Calculations with PBEsol in CP2K 2026.2 gave the Fermi velocity, maximum zone-centre phonon frequency without LO shift and density of states near the Fermi level of the 10 crystals that contain hafnium shown below.

| crystal | mean Fermi velocity (×10⁵ m/s) | max. phonon at Γ, no LO shift (cm⁻¹) | DOS within 0.2 eV of the Fermi level (states/eV per atom) |
|---|---|---|---|
| LuHf (WC type) | 3.056 | 122.52 | 1.18 |
| HfAlPd2 (Heusler) | 4.721 | 240.91 | 0.58 |
| HfAl (WC type) | 3.752 | 294.69 | 1.05 |
| HfTaC2 (P4/mmm) | 8.119 | 644.27 | 0.26 |
| HfTiSiGe (Pmmm) | 4.093 | 313.84 | 0.51 |
| HfPt2Sn (Heusler) | 6.443 | 147.05 | 0.53 |
| HfGaNi2 (Heusler) | 3.614 | 199.23 | 0.70 |
| Hf2Cu (I4/mmm) | 3.992 | 162.85 | 0.49 |
| ZrHf (WC type) | 3.229 | 128.40 | 0.87 |
| ZrHfSi2 (P4/mmm) | 3.932 | 365.29 | 0.23 |

Of all entries, HfTaC2 has the highest maximum zone-centre phonon frequency without LO shift, at 644.27 cm⁻¹. LuHf has the lowest, at 122.52 cm⁻¹. The density of states near the Fermi level and the maximum zone-centre phonon frequency without LO shift broadly move in opposite directions across the table. Compare HfAl and HfPt2Sn. The density of states near the Fermi level is higher for HfAl (1.05 states/eV per atom) than for HfPt2Sn (0.53 states/eV per atom), while the maximum zone-centre phonon frequency without LO shift is higher for HfAl (294.69 cm⁻¹) than for HfPt2Sn (147.05 cm⁻¹).